Listed here are 13 crystals that contain magnesium together with their volume per atom, density and minimum direct gap, each obtained from an HSE06 calculation in VASP.

| crystal | volume per atom (Å³) | density (g/cm³) | minimum direct gap (eV) |
|---|---|---|---|
| Mg2GeO4 (I-42d) | 12.1 | 3.627 | 5.2 |
| Mg3AsN (Pm-3m) | 14.8 | 3.632 | 2.3 |
| MgZrInIr (F-43m) | 17.8 | 9.859 | 1.9 |
| Mg2TeS (R-3m) | 21.6 | 4.007 | 1.8 |
| Mg5HgO6 (P-6m2) | 12.4 | 4.677 | 1.1 |
| MgGeN2 (I-42d) | 11.7 | 4.450 | 4.1 |
| MgSnPbSe3 (P3m1) | 25.7 | 6.318 | 0.7 |
| MgHfN2 (R-3m) | 11.1 | 8.648 | 3.5 |
| MgBe2As2 (P-3m1) | 15.8 | 4.048 | 3.2 |
| MgS (NiAs type) | 17.5 | 2.667 | 4.7 |
| MgO (wurtzite) | 11.8 | 2.839 | 5.2 |
| MgHgSn2As4 (I-4) | 27.9 | 5.660 | 0.4 |
| MgGaInTe4 (I-4) | 34.0 | 5.017 | 2.1 |

Of all entries, MgHfN2 has the smallest volume per atom at 11.1 Å³, and MgGaInTe4 the largest at 34.0 Å³. As a rule, though with some exceptions, the crystals with the larger minimum direct gaps have the smaller volumes per atom. For Mg2GeO4 (minimum direct gap 5.2 eV, volume per atom 12.1 Å³) and MgHfN2 (minimum direct gap 3.5 eV, volume per atom 11.1 Å³), the tendency fails: the larger minimum direct gap belongs to Mg2GeO4, yet its volume per atom is larger. Likewise, MgS has a larger minimum direct gap than Mg5HgO6 (4.7 eV and 1.1 eV), and yet the volume per atom of MgS, 17.5 Å³, is larger than that of Mg5HgO6, 12.4 Å³.